Computed Debye temperature, density and volume per atom across crystals of space group I-42m

In this experiment the Debye temperature, density and volume per atom of 8 crystals of space group I-42m were computed with MACE-MPA-0, and MACE was used for all runs. The table collects the results.

| crystal | elastic Debye temperature (K) | density (g/cm³) | volume per atom (Å³) |
|---|---|---|---|
| GaAgHg2Te4 | 145 | 6.539 | 34.572 |
| In2CdGeSb4 | 177 | 5.442 | 34.395 |
| In2CdGeP4 | 273 | 4.492 | 24.887 |
| In2CdGeBi4 | 107 | 6.907 | 37.583 |
| In2CdGeAs4 | 214 | 5.276 | 28.106 |
| BaLi2GeSe4 | 220 | 4.256 | 26.320 |
| Pd4Se3O | 175 | 7.391 | 19.058 |
| Ba6AlGaO10 | 238 | 5.566 | 17.913 |

Crystals with a higher density tend to have a lower Debye temperature. The density of Ba6AlGaO10 is higher than that of In2CdGeAs4, 5.566 g/cm³ compared with 5.276 g/cm³, and still its Debye temperature is higher: 238 K for Ba6AlGaO10, 214 K for In2CdGeAs4. Of all crystals in the table, In2CdGeP4 has the highest Debye temperature, at 273 K, and In2CdGeBi4 the lowest, at 107 K.